Each row holds one of 6 sheets that contain tellurium, together with its band gap, electron affinity and ionisation energy. The values come from LDA calculations run in SIESTA 5.4.2. All structures were first relaxed with r2SCAN+D3(BJ), and these relaxed structures were used here.

| crystal | form | band gap (eV) | electron affinity (eV) | ionisation energy (eV) |
|---|---|---|---|---|
| CrGeTe3 | single layer | 0.368 | 4.8 | 5.2 |
| CrSiTe3 | 2 layers | 0.509 | 4.7 | 5.2 |
| BiSbTe3 | 2 layers | 0.521 | 4.7 | 5.2 |
| In2TeSe | single layer | 1.369 | 4.4 | 5.8 |
| GaTeCl | 3 layers | 2.260 | 4.4 | 6.7 |
| InTe | single layer | 1.459 | 4.0 | 5.5 |

As a tendency, band gap and ionisation energy rise together. Entries with a larger band gap generally show a higher ionisation energy. Against this tendency, InTe has a larger band gap than In2TeSe (1.459 eV against 1.369 eV) but a lower ionisation energy (5.5 eV against 5.8 eV).